Young's modulus, mean nearest-neighbour distance and density of crystals of space group Immm

The table below lists the Young's modulus, mean nearest-neighbour distance and density of 7 crystals of space group Immm, and every value in it was calculated with SevenNet-l3i5+D3(BJ) in SevenNet 0.13.0.

| crystal | Young's modulus (GPa) | mean nearest-neighbour distance (Å) | density (g/cm³) |
|---|---|---|---|
| SiGe2SnO8 | 284.5 | 1.86 | 5.918 |
| Hf2GeSnO8 | 248.2 | 1.98 | 7.947 |
| Mg3ZnF8 | 119.4 | 2.00 | 3.558 |
| Mg4HgO5 | 176.8 | 2.09 | 5.895 |
| Zr3HfO8 | 227.9 | 2.10 | 6.177 |
| AlIn2N3 | 246.6 | 2.17 | 7.291 |
| Li9Bi2Sb | 47.0 | 2.80 | 4.797 |

There is a clear trend between the Young's modulus and the density. On the whole, the crystals with a higher Young's modulus also show a higher density. An exception can be found in SiGe2SnO8 and AlIn2N3. With 284.5 GPa, SiGe2SnO8 has a higher Young's modulus than AlIn2N3 with 246.6 GPa, yet its density (5.918 g/cm³) is lower than the density of AlIn2N3 (7.291 g/cm³). It can also help to split the table into groups. The 4 crystals that contain oxygen have a mean Young's modulus of 234.3 GPa, while the rest have a mean of 137.7 GPa.